## On the ionisation energy, minimum direct gap and electron affinity of films with (0001) faces that contain oxygen

For 16 films with (0001) faces that contain oxygen, the ionisation energy, minimum direct gap and electron affinity were calculated with HSE06@PBE using GPAW, and the results are given in the following table. Relaxation of the crystal structures had been carried out beforehand with PBEsol.

```
crystal	crystal structure	film	ionisation energy (eV)	minimum direct gap (eV)	electron affinity (eV)
CO2(0001)	P3_221	4.6 Å	10.7	7.8	2.989
SiO2(0001)	P3_221	10.9 Å	9.8	5.7	4.072
Ga2O3(0001)	R-3c	13.5 Å	8.2	4.6	3.699
Si5S2O8(0001)	–	9 Å, S at the surface	8.0	4.2	3.744
Lu2O3(0001)	P-3m1	17.2 Å	7.9	5.7	2.287
LiNbO3(0001)	R-3	18.9 Å	7.9	5.9	1.992
Al2O3(0001)	R-3c	10.9 Å	7.9	6.5	1.355
In2O3(0001)	–	10 Å, In at the surface	7.7	2.8	4.915
GaInO3(0001)	R-3	18.8 Å	7.5	3.3	4.170
MgSnO3(0001)	R-3	14.1 Å	7.4	4.7	2.850
Ga3NO3(0001)	P6_3/m	6.2 Å	7.3	3.0	4.275
Al8In2O15(0001)	–	11 Å, In at the surface	5.9	3.7	2.172
Al3InO6(0001)	–	9 Å, In at the surface	5.8	3.6	2.199
Se2C5O8(0001)	–	8 Å, Se at the surface	5.7	3.0	3.032
Bi2O3(0001)	R-3c	4.6 Å	5.3	2.9	2.402
Y2O3(0001)	R-3c	14.9 Å	4.7	3.8	0.957
```

No crystal in the table exceeded CO2(0001) in minimum direct gap (7.8 eV), and none fell below In2O3(0001) (2.8 eV). A higher ionisation energy was usually found in the crystals whose minimum direct gap was larger.

This tendency did not hold for Y2O3(0001) and In2O3(0001). Although Y2O3(0001) had the larger minimum direct gap (3.8 eV against 2.8 eV), its ionisation energy of 4.7 eV was lower than the 7.7 eV of In2O3(0001). Splitting the table gave a mean minimum direct gap of 3.4 eV for the 4 crystals that contain indium and of 4.8 eV for the others.